### Table of mean nearest-neighbour distance, shear modulus and elastic constant C13 for crystals of space group P3m1

Below are the mean nearest-neighbour distance, shear modulus and elastic constant C13 for 13 crystals of space group P3m1. I computed every value with PET-OMAD-S in UPET. These calculations don't tell me whether all of these crystals can actually be made. Some exist only on paper.

\begin{tabular}{lrrr}
\hline
crystal & mean nearest-neighbour distance (Å) & shear modulus (GPa) & C13 (GPa) \\
\hline
In3As2P & 2.59 & 26.8 & 31.24 \\
GeSn2Te2Se & 2.94 & 20.9 & 28.12 \\
ScAlN2 & 1.94 & 65.7 & 121.22 \\
HfTaNb2C2 & 2.20 & 71.8 & 106.45 \\
CaMgTe2 & 2.85 & 4.8 & 23.05 \\
Al3Ga3Sb5As & 2.60 & 27.8 & 27.57 \\
Si7Sn5 & 2.48 & 24.5 & 38.80 \\
AlIn5Sb4As2 & 2.69 & 20.9 & 28.95 \\
TaWMoN3 & 2.17 & 147.3 & 238.19 \\
Ge11Pb & 2.49 & 31.5 & 29.60 \\
Si4PbC5 & 1.91 & 128.9 & 61.91 \\
In2AsP & 2.57 & 27.0 & 34.01 \\
Zr3Hf2TiN6 & 2.22 & 141.3 & 186.32 \\
\hline
\end{tabular}

TaWMoN3 has the highest shear modulus in the table (147.3 GPa), and CaMgTe2 has the lowest shear modulus (4.8 GPa). The mean nearest-neighbour distance and the shear modulus tend to move in opposite directions in this table, although a few rows break the pattern. I note Al3Ga3Sb5As as an exception. Against Si7Sn5, it has the larger mean nearest-neighbour distance (2.60 Å against 2.48 Å), while its shear modulus is higher (27.8 GPa against 24.5 GPa). Averaged over the 3 crystals that contain nitrogen, the shear modulus is 118.1 GPa. For the rest it is 38.5 GPa. Similar mean nearest-neighbour distance, different shear modulus: HfTaNb2C2 has 2.20 Å and 71.8 GPa, Zr3Hf2TiN6 has 2.22 Å and 141.3 GPa.